**A table of mean nearest-neighbour distances for crystals that contain bismuth**

Below are the mean nearest-neighbour distances of 9 crystals that contain bismuth. They come from PBE calculations in VASP. Unlike the other columns, the mean atomic mass needs no calculation. The formula gives it.

| crystal | mean nearest-neighbour distance (Å) | mean atomic mass (u) |
|---|---|---|
| Ni3Bi3S8 (R-3m) | 2.3535 | 75.68 |
| Au2BiSbTe4 (Cc) | 2.7928 | 154.38 |
| Ge2Bi2Te4S (Cm) | 2.7906 | 122.85 |
| AlGaBiP (Pm) | 2.4891 | 84.16 |
| SnBi2Te4 (Fmmm) | 3.1399 | 149.58 |
| RhBiSO2 (P4mm) | 2.1604 | 75.19 |
| KSrSnBiO6 (F-43m) | 2.2523 | 55.04 |
| Ga4Bi3P (P-43m) | 2.5891 | 117.10 |
| SnBiSbSe4 (I-4m2) | 2.9055 | 109.33 |

For mean nearest-neighbour distance, SnBi2Te4 stands at the top with 3.1399 Å. RhBiSO2 stands at the bottom with 2.1604 Å. A trend links the two properties. When the mean nearest-neighbour distance is larger, the mean atomic mass is usually higher as well. SnBiSbSe4 and Ge2Bi2Te4S go against this trend. The mean nearest-neighbour distance of SnBiSbSe4 is larger (2.9055 Å against 2.7906 Å). Yet its mean atomic mass is lower: 109.33 u against 122.85 u.